Data brief: density, density of states near the Fermi level and formation energy of crystals of space group Imma

The table lists the density, density of states near the Fermi level and formation energy of 12 crystals of space group Imma, calculated with PBEsol in GPAW.

```
crystal  density (g/cm³)  DOS within 0.2 eV of the Fermi level (states/eV per atom)  formation energy (eV/atom)
AlGaS3               3.6                                                        0.1                       -0.72
CaZn2                4.7                                                        0.5                       -0.27
YVO3                 5.6                                                        0.5                       -2.95
AlGaTe3              5.8                                                        0.3                       -0.15
MgZnNi               5.9                                                        0.4                       -0.27
WS3                  6.2                                                        0.6                       -0.32
LaVO3                6.7                                                        0.6                       -2.97
CeFeRu              10.1                                                        1.4                       -0.20
ZrVW                10.6                                                        1.2                       -0.08
ZrNbW               10.9                                                        1.0                       -0.04
ZrWMo               11.4                                                        0.5                       -0.13
WMo                 15.0                                                        0.5                       -0.01
```

The highest density in the table belonged to WMo (15.0 g/cm³), the lowest to AlGaS3 (3.6 g/cm³). The density mostly rose with the formation energy across the table. CaZn2 and LaVO3 went against this tendency. CaZn2 had the higher formation energy (-0.27 eV/atom against -2.97 eV/atom), yet its density (4.7 g/cm³) was lower than that of LaVO3 (6.7 g/cm³). The mean density was 10.8 g/cm³ for the 5 crystals that contain tungsten and 6.1 g/cm³ for all other entries.